We calculated the outward shift of the neighbours and maximum shift of a host atom for 11 germanium vacancies with PBE in GPAW. The results are given in the table.

```
crystal   crystal structure                                                defect  mean outward shift of neighbours (Å)  max. shift of a host atom (Å)
SiGe3                  P3m1            Ge vacancy (site 5 of 9), cell of 35 atoms                                 -0.62                           2.32
Si2GeC                  R3m            Ge vacancy (site 1 of 2), cell of 31 atoms                                 -0.48                           0.51
Ge3Sn                 P-4m2           Ge vacancy (next to 4 Ge), cell of 31 atoms                                 -0.40                           0.43
Si3Ge4Sn                 Pm  Ge vacancy (next to 2 Ge and 2 Sn), cell of 31 atoms                                 -0.39                           0.56
SiGe15                 P3m1          Ge vacancy (site 10 of 15), cell of 47 atoms                                 -0.36                           0.38
Ge9Sn                    Cm            Ge vacancy (site 6 of 9), cell of 29 atoms                                 -0.34                           0.42
Si3Ge7                  R3m            Ge vacancy (site 3 of 7), cell of 29 atoms                                 -0.29                           0.31
Si2Ge                  C2/m  Ge vacancy (next to 2 Ge and 2 Si), cell of 23 atoms                                 -0.17                           0.41
WGe2                 I4/mmm                          Ge vacancy, cell of 26 atoms                                 -0.04                           0.37
NbGe2                P6_222                          Ge vacancy, cell of 26 atoms                                 -0.03                           0.18
Ge2SnN4                Imma            Ge vacancy (6-fold site), cell of 27 atoms                                  0.20                           0.29
```

When the crystals were compared by outward shift of the neighbours and by maximum shift of a host atom, a larger outward shift of the neighbours was mostly matched by a smaller maximum shift of a host atom. Comparing the Ge vacancy in Si3Ge4Sn with the Ge vacancy in Si2GeC gave a counterexample. The outward shift of the neighbours of the Ge vacancy in Si3Ge4Sn, -0.39 Å, was larger than that of the Ge vacancy in Si2GeC, -0.48 Å, whereas its maximum shift of a host atom, 0.56 Å, was larger than the 0.51 Å found for the Ge vacancy in Si2GeC. At one end of the range stood the Ge vacancy in SiGe3, with a maximum shift of a host atom of 2.32 Å, the largest maximum shift of a host atom in the table. At the other end stood the Ge vacancy in NbGe2, with 0.18 Å.